Crystals that contain silver: volume per atom and density

The table lists 11 crystals that contain silver together with their volume per atom and density, as calculated with PBE in VASP. The mean atomic mass is not a calculated result. It follows directly from the formula.

```
crystal,structure,mean atomic mass (u),volume per atom (Å³),density (g/cm³)
LiAgF2,P4/mmm,38,13.690,4.63
AgNbO3,R-3,50,13.918,5.94
Ga2Ag2TeS3,C2,72,24.228,4.96
Ag5HgSbO6,P-31c,74,15.071,8.12
LuAgO2,R-3m,79,14.243,9.18
Ag5AuCl6,R3,79,27.306,4.81
Co2AgRh,P3m1,82,13.551,10.07
InNiAg,P6_3/mmc,94,17.036,9.14
Ag2IBr,P4/mmm,106,27.104,6.47
CuAg11Sn4,Pm,108,19.039,9.40
CaAg2Pt3,Cmmm,140,19.703,11.81
```

On the whole, the mean atomic mass follows the density upward, although some crystals may not fit the trend. A case that breaks the pattern is LuAgO2 next to Ag2IBr. Its density is higher, 9.18 g/cm³ compared with 6.47 g/cm³, and still its mean atomic mass is lower, 79 u compared with 106 u. Ag2IBr has the heavier atoms, yet it is the less dense of the two. The reason is that its atoms take up more room, with a volume per atom of 27.104 Å³ against 14.243 Å³ for LuAgO2. Likewise, AgNbO3 has a higher density than Ag5AuCl6 (5.94 g/cm³ and 4.81 g/cm³), while its mean atomic mass is lower, with 50 u for AgNbO3 and 79 u for Ag5AuCl6. Although the atoms of Ag5AuCl6 are heavier than those of AgNbO3, Ag5AuCl6 is less dense. Each atom in Ag5AuCl6 occupies 27.306 Å³, compared with 13.918 Å³ in AgNbO3, and that larger volume accounts for the difference.